This section reports calculated minimum optical phonon frequency and maximum zone-centre phonon frequency without LO shift for 6 crystals of space group Ia-3. All values were obtained with PET-MAD-S 1.6 as implemented in UPET 0.3.1.

```
crystal,min. optical phonon at Γ (cm⁻¹),"max. phonon at Γ, no LO shift (cm⁻¹)"
Sc2O3,161.01,648
Lu2O3,76.58,594
La2O3,70.05,504
Si,176.44,453
Al,-119.57,384
Ge,79.77,248
```

No clear relation between the maximum zone-centre phonon frequency without LO shift and the minimum optical phonon frequency can be seen in this table. No crystal in the table exceeds the minimum optical phonon frequency of Si, which is 176.44 cm⁻¹, and none falls below that of Al, which is −119.57 cm⁻¹.

In the phonon table, a negative frequency denotes an imaginary frequency, which indicates that the structure is not stable in this form.